Density of states near the Fermi level and Fermi velocity of crystals of three elements

For 9 crystals of three elements, the density of states near the Fermi level and Fermi velocity were calculated with SCAN using VASP. The results are collected in the following table. The geometries were not optimized with the present method. They had been relaxed with PBEsol in advance. The mean atomic mass in the table is not a calculated result but follows directly from the chemical formula.

```
crystal           mean atomic mass (u)  DOS within 0.2 eV of the Fermi level (states/eV per atom)  mean Fermi velocity (×10⁵ m/s)
Mn2NCl (P-4m2)                    39.8                                                        0.7                             2.3
ZrMoN2 (P-6m2)                    53.8                                                        0.2                             2.3
TaNbP2 (Pmm2)                     84.0                                                        0.2                             3.7
Mn2ZnAl (P4/mmm)                  50.6                                                        0.5                             4.2
Co2NiPt (Cmmm)                    92.9                                                        0.7                             4.2
HfNbN2 (P-6m2)                    74.9                                                        0.3                             4.8
AuBiS2 (P3m1)                    117.5                                                        0.2                             5.3
Hg2SeS (R-3m)                    128.1                                                        0.5                             5.5
LuScTe2 (R-3m)                   118.8                                                        0.6                             5.8
```

Separating out the 3 crystals that contain nitrogen gives a mean Fermi velocity of 3.1 ×10⁵ m/s for this subset and 4.8 ×10⁵ m/s for the others. The Fermi velocity and the mean atomic mass show a broad tendency to go together. Crystals with a higher Fermi velocity mostly also have a higher mean atomic mass. Against this tendency, Mn2ZnAl has a higher Fermi velocity than TaNbP2 (4.2 ×10⁵ m/s and 3.7 ×10⁵ m/s) but a lower mean atomic mass (50.6 u and 84.0 u).